A table of degree of spin polarisation near the Fermi level and volume per atom for elemental crystals

The table below lists the degree of spin polarisation near the Fermi level and volume per atom of 7 elemental crystals, all calculated with optB88-vdW in VASP.

| crystal | structure | degree of spin polarisation (%) | volume per atom (Å³) |
|---|---|---|---|
| Fe | bcc | 43.72 | 11.23 |
| Co | I4/mmm | 78.57 | 10.93 |
| Ni | I4/mmm | 65.14 | 10.92 |
| Ni | fcc | 79.73 | 10.80 |
| Mn | bcc | 39.76 | 10.78 |
| Co | fcc | 75.55 | 10.78 |
| Co | hcp | 64.86 | 10.71 |

For these crystals, the degree of spin polarisation near the Fermi level does not follow the volume per atom in any obvious way. The highest degree of spin polarisation near the Fermi level we found belongs to Ni (fcc), at 79.73 %. The lowest belongs to Mn, at 39.76 %.